Minimum direct gaps of crystals of space group Fm-3m that contain oxygen

Using VASP 6.6.1 and HSE06, the minimum direct gaps were calculated for 10 crystals of space group Fm-3m that contain oxygen, as listed in the table below. All calculations start from structures that had already been relaxed with r2SCAN. The mean atomic mass needs no calculation, since the formula alone fixes it.

```
crystal	minimum direct gap (eV)	mean atomic mass (u)
NaLaTi2O6	3.22	35
Sr2NbAlO6	4.51	39
Sr2ZrTiO6	3.93	41
Rb2NbVO6	1.63	41
Sr2NbGaO6	4.86	43
Sr2NbInO6	5.26	48
Sr2HfGeO6	6.41	52
Ba2ZrSnO6	5.88	58
Ba2LaSbO6	5.81	63
Ba2TaInO6	5.90	67
```

Of all the crystals listed, Sr2HfGeO6 comes out with the largest minimum direct gap (6.41 eV), while Rb2NbVO6 has the smallest (1.63 eV). Crystals with a larger minimum direct gap mostly have a higher mean atomic mass as well. Sr2HfGeO6 does not fit this tendency. Its minimum direct gap is larger than that of Ba2LaSbO6 (6.41 eV against 5.81 eV), yet its mean atomic mass is lower (52 u against 63 u). In the series Sr2NbAlO6 4.51 eV, Sr2NbGaO6 4.86 eV, Sr2NbInO6 5.26 eV, only one element changes, moving down its group, and the minimum direct gap goes up at every step. On average, the minimum direct gap comes to 5.86 eV for the 3 crystals that contain barium and to 4.26 eV for the remaining ones.